This entry covers 8 crystals that contain tantalum. Their Fermi velocity and volume per atom were calculated with rev-vdW-DF2, using CP2K 2026.2.

| crystal | structure | mean Fermi velocity (×10⁵ m/s) | volume per atom (Å³) |
|---|---|---|---|
| TaAl3 | I4/mmm | 3.4 | 15.90 |
| TiTa | Cmmm | 3.5 | 17.40 |
| Ta2C | CdI2 type | 4.2 | 13.74 |
| TaAs | wurtzite | 4.2 | 18.67 |
| TiTaC2 | R3m | 5.0 | 13.52 |
| TaSbF | P3m1 | 5.9 | 19.09 |
| TaW | Cmmm | 6.4 | 16.78 |
| HfTaC2 | P4/mmm | 8.2 | 11.57 |

Of all entries, TaSbF shows the largest volume per atom (19.09 Å³). The smallest volume per atom belongs to HfTaC2 (11.57 Å³). Knowing the Fermi velocity of a crystal in this table says little about its volume per atom. Averaged over the 3 crystals that contain carbon, the volume per atom is 12.94 Å³. Averaged over all others, it is 17.57 Å³.